The maximum zone-centre phonon frequency without LO shift, elastic constant C44 and elastic constant C12 of crystals that contain gallium

None of the values in this table are measured. The maximum zone-centre phonon frequency without LO shift, elastic constant C44 and elastic constant C12 of these 10 crystals that contain gallium come from PET-OMat-S+D3(BJ) calculations carried out in UPET 0.3.1.

\begin{tabular}{lrrr}
\hline
crystal & max. phonon at Γ, no LO shift (cm⁻¹) & C44 (GPa) & C12 (GPa) \\
\hline
GaAs (zinc blende) & 263.6 & 50.5 & 48 \\
Ga3InTeSe3 (P3m1) & 286.8 & 8.7 & 21 \\
GaInSe2 (P-3m1) & 259.6 & 8.6 & 24 \\
GaTlTeSe (P-6m2) & 271.4 & 10.6 & 20 \\
GaInSeS (P-6m2) & 315.6 & 8.5 & 25 \\
GaIn2Sb3 (P3m1) & 202.9 & 17.6 & 32 \\
GaSb (zinc blende) & 222.2 & 39.5 & 35 \\
GaTlS2 (P-6m2) & 320.5 & 9.2 & 25 \\
AlGa2SbAs2 (I-4m2) & 358.6 & 45.7 & 26 \\
Al2Ga2InSb5 (R3m) & 324.6 & 22.9 & 33 \\
\hline
\end{tabular}

The elastic constant C12 runs from 20 GPa for GaTlTeSe up to 48 GPa for GaAs. In most cases, going to a crystal with a higher elastic constant C12 also brings a higher elastic constant C44.

The tendency does not hold everywhere. Take GaInSeS and GaTlTeSe: GaInSeS has the higher elastic constant C12, 25 GPa against 20 GPa, but its elastic constant C44 of 8.5 GPa is lower than the 10.6 GPa of GaTlTeSe. Here is a further case. Compare Al2Ga2InSb5, whose elastic constant C12 is 33 GPa, with AlGa2SbAs2, whose elastic constant C12 is 26 GPa. Although Al2Ga2InSb5 has the higher elastic constant C12, its elastic constant C44 of 22.9 GPa is lower than the 45.7 GPa found for AlGa2SbAs2. It helps to group the crystals. Those that contain selenium, 4 in all, have a mean elastic constant C12 of 22 GPa, while the others come to 33 GPa.